# Maximum atomic spin moment and maximum gap near the Fermi level for a set of point defects in crystals that contain germanium

This table gives calculated values of the maximum atomic spin moment and maximum gap near the Fermi level for 11 point defects in crystals that contain germanium. The calculations used LDA as implemented in VASP. The geometries come from an earlier relaxation with PBEsol.

| crystal | crystal structure | defect | max. spin moment of an atom (μB) | max. gap near the Fermi level (eV) |
|---|---|---|---|---|
| TlAgGeF6 | F-43m | V-doped, cell of 36 atoms | 0.93 | 1.47 |
| GeC | P3m1 | Ge vacancy (site 4 of 5), cell of 29 atoms | 0.00 | 1.41 |
| Si3GeO8 | C2 | Si vacancy (site 2 of 2), cell of 23 atoms | 0.79 | 2.75 |
| SiGeO4 | P2_1 | N-doped, cell of 24 atoms | 0.55 | 2.83 |
| Ge2SiN4 | Imma | Ge vacancy (4-fold site), cell of 27 atoms | 0.00 | 1.73 |
| Ge3N4 | I-43d | Al-doped, cell of 28 atoms | 0.06 | 1.89 |
| SiGe5N8 | Pm | Ge vacancy (site 3 of 5), cell of 27 atoms | 0.73 | 1.81 |
| SiGeN2O | P2_1 | 12.5% S | 0.28 | 1.79 |
| Hf2SiGeO8 | I-4 | Hf vacancy (site 2 of 2), cell of 23 atoms | 0.00 | 4.54 |
| Ge5SnN8 | Pm | Ge vacancy (site 1 of 5), cell of 27 atoms | 0.64 | 0.91 |
| GeSnO4 | Pmn2_1 | Ge vacancy, cell of 23 atoms | 0.59 | 1.29 |

- The maximum gap near the Fermi level ranges from 0.91 eV for the Ge vacancy in Ge5SnN8 to 4.54 eV for the Hf vacancy in Hf2SiGeO8.
- In this table, the maximum atomic spin moment and the maximum gap near the Fermi level show no clear relation to each other.
- The 6 crystals that contain silicon have a mean maximum gap near the Fermi level of 2.58 eV, compared with 1.39 eV for the others.